### Ionisation energy, band gap and electron affinity in films that contain aluminium

Using SIESTA 5.4.2 and PBEsol, I worked out the ionisation energy, band gap and electron affinity of 9 films that contain aluminium. The results are gathered in the table. All structures were first relaxed with PBE, and the calculations start from those.

| crystal | crystal structure | film | ionisation energy (eV) | band gap (eV) | electron affinity (eV) |
|---|---|---|---|---|---|
| Al3Ga2As5(11-20) | R3m | 4.1 Å | 5.40 | 1.832 | 3.6 |
| YAl3N4(11-20) | P3m1 | 8.2 Å | 4.45 | 2.234 | 2.2 |
| Ga3AlAs4(11-20) | P3m1 | 4.1 Å | 5.49 | 1.883 | 3.6 |
| Al2PN(11-20) | R3m | 3.4 Å | 5.82 | 2.711 | 3.1 |
| AlIn2Sb2As(11-20) | P3m1 | 6.7 Å | 4.75 | 0.292 | 4.5 |
| YAl2InN4(11-20) | P3m1 | 5.1 Å | 4.10 | 0.807 | 3.3 |
| AlGaAsN(11-20) | P3m1 | 7.2 Å | 5.01 | 0.500 | 4.5 |
| Al2GaIn2P5(010) | Cm | 8.0 Å | 5.41 | 1.348 | 4.1 |
| YAlO3(11-20) | R-3c | 8.0 Å | 6.35 | 3.876 | 2.5 |

Crystals with a larger band gap mostly turn out to have a smaller electron affinity. Al3Ga2As5(11-20) and YAl2InN4(11-20) break the pattern. With 1.832 eV, Al3Ga2As5(11-20) has the larger band gap (against 0.807 eV for YAl2InN4(11-20)), while its electron affinity of 3.6 eV is larger than the 3.3 eV of YAl2InN4(11-20). If I separate the 3 crystals that contain yttrium from the others, their mean electron affinity comes to 2.7 eV, compared with 3.9 eV.